Lattice parameter c, formation energy and net spin moment per atom of crystals of space group P-3c1

Table 1 gives calculated values of lattice parameter c, formation energy and net spin moment per atom for 8 crystals of space group P-3c1. The calculations used PBE+U and were run in VASP. Mean atomic masses are fixed by the composition. They do not depend on the calculations.

| crystal | c (Å) | mean atomic mass (u) | formation energy (eV/atom) | net moment per atom (μB) |
|---|---|---|---|---|
| Fe2Co2Ru2O9 | 13.827 | 38 | -1.43 | 0.0 |
| V4Cu2O9 | 14.042 | 32 | -2.02 | 0.3 |
| V2Mn2Fe2O9 | 14.128 | 31 | -2.09 | 0.0 |
| Ta2Mn2Fe2O9 | 14.286 | 48 | -2.53 | 0.0 |
| Mn2Ni2W2O9 | 14.371 | 49 | -1.76 | 0.8 |
| Mg2Nb2V2O9 | 14.395 | 32 | -2.86 | 0.0 |
| Ta2Mn2Co2O9 | 14.536 | 49 | -2.37 | 1.1 |
| Nb2Mn2Fe2O9 | 14.550 | 37 | -2.27 | 1.2 |

A single element is replaced by the next one down its group in the series V2Mn2Fe2O9 0.0 μB, Nb2Mn2Fe2O9 1.2 μB, Ta2Mn2Fe2O9 0.0 μB. The net spin moment per atom shows no steady trend across these replacements. Where the lattice parameter c is larger, the net spin moment per atom is usually larger as well. One exception concerns Mg2Nb2V2O9 and V4Cu2O9. Of the two, Mg2Nb2V2O9 has the larger lattice parameter c, at 14.395 Å compared with 14.042 Å. Its net spin moment per atom of 0.0 μB is nevertheless smaller than the 0.3 μB found for V4Cu2O9. Mn2Ni2W2O9 and Mg2Nb2V2O9 have nearly the same lattice parameter c, 14.371 Å and 14.395 Å. Their net spin moments per atom differ clearly, at 0.8 μB and 0.0 μB.